The table lists 18 crystals of four elements. For each crystal it gives the volume per atom and band gap. All values were calculated with r2SCAN+rVV10 in the unnamed plane-wave code.

| crystal | structure | volume per atom (Å³) | band gap (eV) |
|---|---|---|---|
| NbCrW2N4 | P3m1 | 9.7 | 0.00 |
| MnFe2Co4Ni5 | Pmmm | 10.9 | 0.00 |
| YSc2AlO6 | R3 | 11.4 | 4.96 |
| Li2BiSbO6 | R3 | 11.6 | 2.31 |
| Li2Pd3TeO8 | R-3m | 11.8 | 0.00 |
| RbVCrO6 | Imma | 12.8 | 0.79 |
| Al3NiPtRu | P4mm | 13.0 | 0.00 |
| ZrTiPb2O6 | Fm-3m | 13.1 | 2.74 |
| Co2PtRuSi8 | Pmmm | 13.8 | 0.00 |
| Zr2TaSiC4 | P3m1 | 14.2 | 0.00 |
| TiV2WO10 | Pmn2_1 | 15.4 | 1.57 |
| PbBiClO2 | Cmcm | 19.3 | 2.46 |
| SrBiClO2 | Cmcm | 19.5 | 3.85 |
| Ti3WMo2Se12 | P-62m | 21.4 | 0.00 |
| Ge2TeSe2S | P3m1 | 23.3 | 0.00 |
| Al3SbAsP | Imm2 | 23.9 | 1.36 |
| Sc2PBrCl2 | P2/m | 28.7 | 1.70 |
| Hg2Pb2SeS3 | R3m | 30.6 | 0.83 |

In this table, the band gap and the volume per atom show no clear relation.